Density, mean nearest-neighbour distance and Fermi velocity calculated for crystals of two elements

The table contains 7 crystals of two elements together with their density, mean nearest-neighbour distance and Fermi velocity, which were calculated with rSCAN in GPAW 26.7.0. The mean atomic mass followed from the formula and was therefore not one of the calculated results.

```
crystal   structure  density (g/cm³)  mean nearest-neighbour distance (Å)  mean Fermi velocity (×10⁵ m/s)  mean atomic mass (u)
ScAl          Fd-3m             3.10                                2.926                           3.267                    36
IrSn2      fluorite            11.08                                2.755                           8.177                   143
VZn3     Cu3Au type             7.62                                2.670                           3.860                    62
GaPd      CsCl type            10.08                                2.662                           9.261                    88
NbN       rock salt             8.36                                2.198                           8.565                    53
YB2          P6/mmm             5.08                                2.169                           6.475                    37
TaB2         P6/mmm            12.31                                1.999                           9.059                    68
```

When the crystals were compared, those with a higher density mostly also had a higher Fermi velocity. IrSn2 and GaPd went against this. With 11.08 g/cm³, IrSn2 had a higher density than GaPd, which had 10.08 g/cm³. Even so, the Fermi velocity of IrSn2, 8.177 ×10⁵ m/s, was lower than that of GaPd, 9.261 ×10⁵ m/s. At the top end, the Fermi velocity of GaPd was 9.261 ×10⁵ m/s. At the bottom end was ScAl, with a Fermi velocity of 3.267 ×10⁵ m/s.